## Properties of crystals of three elements: band gaps

Calculations with HSEsol in VASP 6.6.1 supplied the band gaps shown below for 18 crystals of three elements. Before these calculations, the structures were relaxed with r2SCAN. Unlike the other columns, the mean atomic mass comes from the formula rather than from the calculations.

| crystal | mean atomic mass (u) | band gap (eV) |
|---|---|---|
| SiGeO4 (P2_1/c) | 27.5 | 5.11 |
| MgGeO3 (R-3) | 29.0 | 5.82 |
| YAl2N3 (C2/c) | 30.8 | 2.60 |
| MgGeN2 (P3m1) | 31.2 | 1.43 |
| Zr2GeO6 (I4/mmm) | 39.0 | 1.03 |
| TiSnO3 (I4/m) | 42.9 | 2.21 |
| Zr3HfO8 (C2/m) | 48.3 | 5.19 |
| Ga6AsP5 (Cm) | 54.0 | 2.09 |
| LaYO3 (P3m1) | 55.2 | 5.27 |
| Mg3Te2S (C2/m) | 60.0 | 1.09 |
| HfTaO4 (P-42_1m) | 70.6 | 0.00 |
| ZnSbS (Pnma) | 73.1 | 0.00 |
| ZnSnAs2 (I-42d) | 83.5 | 0.62 |
| Ga2SbAs (P3m1) | 84.0 | 0.00 |
| Sc2GeTe4 (I-4m2) | 96.1 | 0.81 |
| BiSbSe3 (R3m) | 113.5 | 0.34 |
| Cd2Pb3Se5 (C2/m) | 124.1 | 0.98 |
| Pb4TeS3 (Pm-3m) | 131.6 | 0.50 |

- There is a general tendency for the mean atomic mass to be lower in crystals with a larger band gap.
- One exception is Cd2Pb3Se5: its band gap of 0.98 eV is larger than the 0.00 eV of HfTaO4, but its mean atomic mass, 124.1 u, is higher than that of HfTaO4, 70.6 u.
- Among the entries, 7 crystals contain oxygen. Their mean band gap is 3.52 eV, while that of the others is 0.95 eV.